### Table of net spin moments per atom for crystals that contain titanium

For 15 crystals that contain titanium, we calculated the net spin moments per atom with WC in SIESTA, and the results are gathered in the table below. All structures had first been relaxed with PBEsol, and the calculations were then done on those structures. We should keep in mind that the mean atomic mass comes from the formula alone, not from the calculations.

| crystal | structure | mean atomic mass (u) | net moment per atom (μB) |
|---|---|---|---|
| Zr4Hf2TiNbO16 | Imm2 | 46.6 | 0.04 |
| Sr2TiFeO6 | P4/mmm | 37.5 | 0.33 |
| TiNbCo2 | P4/mmm | 64.7 | 0.63 |
| TiCrWN3 | P-3m1 | 54.3 | 0.34 |
| HfTiV2O8 | Immm | 38.0 | 0.17 |
| TiCl2 | fluorite | 39.6 | 0.67 |
| HfTi2VO8 | P2 | 37.8 | 0.08 |
| TiNi2O4 | spinel | 32.7 | 0.57 |
| TiNbCoRu | Imma | 75.2 | 0.38 |
| TiF2 | fluorite | 28.6 | 0.67 |
| Ti3CrC2 | P6_3/mmc | 36.6 | 0.35 |
| TiFePb2O6 | P4/mmm | 61.4 | 0.34 |
| Ti2Nb2Co3Ru | Fmmm | 69.9 | 0.51 |
| TiCo2O4 | spinel | 32.8 | 0.86 |
| TiVCrN3 | P-3m1 | 32.1 | 0.31 |

The net spin moment per atom does not follow the mean atomic mass in any clear way across this table.